This entry collects 7 crystals of space group P4mm. For each one, the minimum optical phonon frequency, density and elastic constant C12 were calculated with MACE-MPA-0, and the runs were done in MACE.

| crystal | min. optical phonon at Γ (cm⁻¹) | density (g/cm³) | C12 (GPa) |
|---|---|---|---|
| WTeO6 | −87.1 | 5.99 | 197 |
| Sr2SnBiP2 | 11.0 | 5.17 | 37 |
| CaZrTiPbO6 | 23.1 | 5.81 | 87 |
| HfNbPb2O6 | 36.0 | 8.92 | 103 |
| Ti7Al4Cu3 | 52.8 | 4.87 | 79 |
| SrZrRu2Si2 | 104.8 | 5.94 | 79 |
| Fe2Co3Ni3 | 133.4 | 8.57 | 148 |

If you sort the entries by minimum optical phonon frequency, the density does not follow any clear pattern. If you separate out the 3 crystals that contain oxygen, their mean minimum optical phonon frequency comes to −9.3 cm⁻¹. The remaining crystals have a mean of 75.5 cm⁻¹. The minimum optical phonon frequency spans a range from −87.1 cm⁻¹ for WTeO6 up to 133.4 cm⁻¹ for Fe2Co3Ni3, which mark the lowest and highest values in the set. Negative values in this phonon table are how imaginary frequencies are listed. If one appears, the crystal is not stable in the structure given here.